Calculated distance to the site's neighbours and density of states near the Fermi level of point defects in crystals that contain carbon

The table below lists the distance to the site's neighbours and density of states near the Fermi level of 18 point defects in crystals that contain carbon, as calculated with PBEsol in VASP.

| crystal | crystal structure | defect | mean distance to neighbours (Å) | DOS within 0.4 eV of the Fermi level (states/eV per atom) |
|---|---|---|---|---|
| Ti4NbAl2C3 | R3m | 25% V | 2.0391 | 0.41 |
| Nb2Cr2CN | P4mm | Al-doped, cell of 24 atoms | 2.0712 | 0.55 |
| Nb2SnC | P6_3/mmc | 25% O | 2.1498 | 0.51 |
| Ti2CN | R-3m | 25% O | 2.1762 | 0.34 |
| Zr3Ti3C2N4 | Pmm2 | 16.7% Hf | 2.1973 | 0.33 |
| ZrTa2C3 | C2/m | 25% W | 2.2291 | 0.31 |
| Zr3NbC4 | R-3m | Ta-doped, cell of 32 atoms | 2.2567 | 0.26 |
| Hf2CN | P4/mmm | 12.5% B | 2.2974 | 0.21 |
| Ta3NbC3 | R3m | 8.33% Sn | 2.3139 | 0.35 |
| Si3C | P3m1 | P-doped, cell of 36 atoms | 2.3323 | 0.23 |
| TaNbCN | R-3m | Bi-doped, cell of 32 atoms | 2.3481 | 0.31 |
| Hf5Nb3C8 | P4/mmm | 6.25% P | 2.3637 | 0.28 |
| Nb2CS | P6_3/mmc | O-doped, cell of 32 atoms | 2.3974 | 0.48 |
| Nb4C3 | R-3m | Si-doped, cell of 28 atoms | 2.4018 | 0.38 |
| NbC | rock salt | F-doped, cell of 32 atoms | 2.4459 | 0.34 |
| Zr2CN | R-3m | Se-doped, cell of 28 atoms | 2.5313 | 0.27 |
| Nb2CS2 | – | 25% P, sheet | 2.5482 | 0.38 |
| TiTaC2 | R-3m | 25% S | 2.5850 | 0.56 |

Sorting the table by density of states near the Fermi level does not bring the distance to the site's neighbours into any recognisable order. The largest distance to the site's neighbours in this set belongs to TiTaC2 with 25% S (2.5850 Å), and the smallest distance to the site's neighbours belongs to Ti4NbAl2C3 with 25% V (2.0391 Å).